### Comparing sheets that contain selenium by electron affinity, ionisation energy and band gap

The table below lists the electron affinity, ionisation energy and band gap of 15 sheets that contain selenium, all calculated with LAK in VASP. Before these calculations, all structures were relaxed with PBE+D3(BJ).

| crystal | form | electron affinity (eV) | ionisation energy (eV) | band gap (eV) |
|---|---|---|---|---|
| ZrSn3Se8 | single layer | 5.620 | 6.36 | 0.735 |
| GeSn2Se6 | 3 layers | 5.268 | 6.15 | 0.887 |
| ZrSeS | 4 layers | 5.217 | 6.15 | 0.936 |
| SnSeS | 3 layers | 5.115 | 6.48 | 1.363 |
| SnSe2 | 2 layers | 5.067 | 6.32 | 1.251 |
| ZrHfSe2S2 | single layer | 5.055 | 6.17 | 1.115 |
| HfSe2 | single layer | 4.815 | 5.87 | 1.053 |
| Mo2SeS3 | 2 layers | 4.451 | 5.88 | 1.424 |
| Bi2TeSe2 | parallel, Se over Bi | 4.425 | 5.79 | 1.367 |
| Bi2Te2Se | 3 layers | 4.250 | 4.95 | 0.696 |
| Mo2Se3S | 2 layers | 4.220 | 5.59 | 1.373 |
| Sb4Se5S | 2 layers | 3.953 | 5.21 | 1.254 |
| MoSe2 | single layer | 3.740 | 5.45 | 1.714 |
| GaSe | parallel, Se over Se | 3.444 | 5.89 | 2.445 |
| WSe2 | single layer | 3.355 | 5.19 | 1.838 |

The largest band gap in the table belongs to GaSe (2.445 eV), the smallest band gap to Bi2Te2Se (0.696 eV). There is a rough trend that the band gap is smaller where the electron affinity is larger. The trend breaks for SnSeS and Bi2Te2Se. SnSeS has an electron affinity of 5.115 eV and Bi2Te2Se one of 4.250 eV, yet the band gap is 1.363 eV for SnSeS and 0.696 eV for Bi2Te2Se, so larger for SnSeS. Looking at the 3 crystals that contain zirconium, their band gap averages 0.929 eV. The other crystals average 1.389 eV.